Here you find 14 crystals of three elements with their Young's modulus, phonon-limited resistivity at 300 K and maximum zone-centre phonon frequency without LO shift, each calculated with PBEsol in the unnamed code.

| crystal | structure | Young's modulus (GPa) | resistivity from phonons at 300 K (μΩ cm) | max. phonon at Γ, no LO shift (cm⁻¹) |
|---|---|---|---|---|
| AgPdSn2 | P-3m1 | 65 | 11.6 | 192.7 |
| In2AuPd2 | P3m1 | 76 | 10.8 | 208.0 |
| Y3ScO | Pm-3m | 80 | 55.0 | 328.2 |
| ScIrSi3 | I4mm | 115 | 41.1 | 459.9 |
| Al4Ni5Cu | P4/mmm | 161 | 6.7 | 369.1 |
| Al3CuPt | P3m1 | 190 | 8.6 | 374.8 |
| ZrTiGe | P-62m | 210 | 36.9 | 309.5 |
| Zr3WSi2 | Fmm2 | 263 | 35.0 | 392.7 |
| TaNb2Ge6 | C222 | 284 | 49.2 | 266.1 |
| TiNb2Si2 | P4/mbm | 323 | 27.4 | 486.9 |
| TiCo6Mo | P-6m2 | 361 | 13.4 | 316.4 |
| Mo2Si3Ge | P4mm | 414 | 16.5 | 425.0 |
| TaSiC2 | R-3m | 456 | 16.8 | 746.2 |
| Nb2Mo3N5 | P-6m2 | 508 | 47.5 | 606.7 |

The Young's modulus ranges from 65 GPa for AgPdSn2 up to 508 GPa for Nb2Mo3N5. As the Young's modulus rises, the maximum zone-centre phonon frequency without LO shift tends to rise too. The tendency breaks for TiCo6Mo and ScIrSi3. With 361 GPa against 115 GPa, the Young's modulus of TiCo6Mo is higher, yet its maximum zone-centre phonon frequency without LO shift (316.4 cm⁻¹) is lower than that of ScIrSi3 (459.9 cm⁻¹). The 3 crystals that contain molybdenum have a mean Young's modulus of 428 GPa. The others average 202 GPa.